### Results for crystals that contain lithium: electronic permittivity and band gap

The following table holds electronic permittivity and band gap of 9 crystals that contain lithium, as computed with r2SCAN in the unnamed code. Before these calculations, another method, PBEsol, relaxes the crystal structures. The mean atomic mass follows from the formula of each crystal and is no output of the calculations. The calculations say nothing about whether all these crystals can be made. Some exist only on paper.

| crystal | structure | mean atomic mass (u) | electronic relative permittivity | band gap (eV) |
|---|---|---|---|---|
| Li2CdSnS4 | Pmn2_1 | 47 | 4.638 | 2.481 |
| Li4AgBr2Cl3 | Immm | 40 | 3.339 | 3.592 |
| NaLiAg2Cl4 | Pmm2 | 48 | 3.475 | 2.643 |
| Na2Li2AgBr2Cl3 | Imm2 | 43 | 3.086 | 3.625 |
| LiAlO2 | R-3m | 16 | 2.918 | 7.375 |
| LiAgCl2 | Pmmn | 46 | 3.656 | 2.793 |
| Li2CdGeS4 | Pmn2_1 | 41 | 4.595 | 2.869 |
| Li4Cd2GeSnS8 | Pm | 44 | 4.621 | 2.634 |
| Li3SbO4 | I4/mmm | 26 | 3.760 | 2.489 |

Among these crystals, Li2CdSnS4 shows the highest electronic permittivity (4.638), while LiAlO2 shows the lowest (2.918). The table shows the electronic permittivity mostly running against the band gap: larger band gap, lower electronic permittivity. Compare Li2CdGeS4 with NaLiAg2Cl4: the band gap of Li2CdGeS4 is larger (2.869 eV against 2.643 eV), and still its electronic permittivity is higher, at 4.595 against 3.475. We split the table: 3 crystals contain sulfur and average 4.618 for the electronic permittivity, the remaining ones 3.372.